# Minimum optical phonon frequency and elastic constant C13 in a set of crystals of space group P4/mmm

Here we look at 7 crystals of space group P4/mmm. Their minimum optical phonon frequency and elastic constant C13 were calculated with rigid-ion Morse, using LAMMPS, and are given in the table.

| crystal | min. optical phonon at Γ (cm⁻¹) | C13 (GPa) |
|---|---|---|
| Ba4Zr3SnO12 | 64.6 | 87 |
| Sr3ZrTi2O9 | 87.7 | 105 |
| BaCaGe2O6 | 138.1 | 155 |
| CaZr2ZnO6 | -120.1 | 60 |
| BaZrAl2O6 | -144.4 | 138 |
| SrZrAl2O6 | -139.5 | 142 |
| CaZrAl2O6 | -133.0 | 147 |

Comparing the minimum optical phonon frequency with the elastic constant C13 does not show a clear pattern for these crystals. In CaZrAl2O6 147 GPa, SrZrAl2O6 142 GPa, BaZrAl2O6 138 GPa, only one element is replaced, each time by the one below it in the same group, and the elastic constant C13 keeps falling. Looking at the elastic constant C13, the two ends are BaCaGe2O6 (155 GPa) and CaZr2ZnO6 (60 GPa). We split the table into the 3 crystals that contain aluminium and the others. The mean elastic constant C13 is 142 GPa for the first group and 102 GPa for the second.

Some frequencies in the table are negative. That is the usual way of listing imaginary frequencies, and it tells us the structure is not stable in this form. It is worth remembering that some of these crystals exist only on paper, and calculations of this kind do not show which ones can be made.